I used SevenNet with SevenNet-l3i5 to calculate the volume per atom, bulk modulus and Young's modulus of the 12 crystals of space group Cm in this table.

<table>
<tr><th>crystal</th><th>volume per atom (Å³)</th><th>bulk modulus (GPa)</th><th>Young's modulus (GPa)</th></tr>
<tr><td>ZrTa2CN2</td><td>12.56</td><td>246.63</td><td>255</td></tr>
<tr><td>TiW3Si5</td><td>14.11</td><td>207.76</td><td>190</td></tr>
<tr><td>Ni2Pt7Ir</td><td>14.74</td><td>160.28</td><td>175</td></tr>
<tr><td>NbW2Mo2</td><td>16.41</td><td>258.67</td><td>169</td></tr>
<tr><td>ZrTa3Si8</td><td>15.46</td><td>170.43</td><td>158</td></tr>
<tr><td>Sc2SiGeO7</td><td>12.32</td><td>147.17</td><td>158</td></tr>
<tr><td>Ni2PdPtIr4Si8</td><td>14.18</td><td>162.91</td><td>106</td></tr>
<tr><td>Al5CuIr</td><td>15.08</td><td>116.88</td><td>102</td></tr>
<tr><td>AlGa5P3N3</td><td>15.50</td><td>83.76</td><td>98</td></tr>
<tr><td>Al3SbAsP</td><td>24.84</td><td>61.66</td><td>75</td></tr>
<tr><td>Si7Ge2Sn2C</td><td>21.03</td><td>68.86</td><td>67</td></tr>
<tr><td>Ca2MgCd2HgO6</td><td>15.79</td><td>90.17</td><td>65</td></tr>
</table>

As a rule in this table, a higher Young's modulus goes together with a higher bulk modulus. One pair that does not fit is TiW3Si5 (Young's modulus 190 GPa, bulk modulus 207.76 GPa) and NbW2Mo2 (Young's modulus 169 GPa, bulk modulus 258.67 GPa). The Young's modulus of TiW3Si5 is higher, and still its bulk modulus is lower. Likewise, Ni2Pt7Ir does not follow the trend when set against ZrTa3Si8: with 175 GPa its Young's modulus is higher than the 158 GPa of ZrTa3Si8, and still its bulk modulus is lower (160.28 GPa vs. 170.43 GPa). I get the highest bulk modulus for NbW2Mo2, at 258.67 GPa, and the lowest bulk modulus for Al3SbAsP, at 61.66 GPa.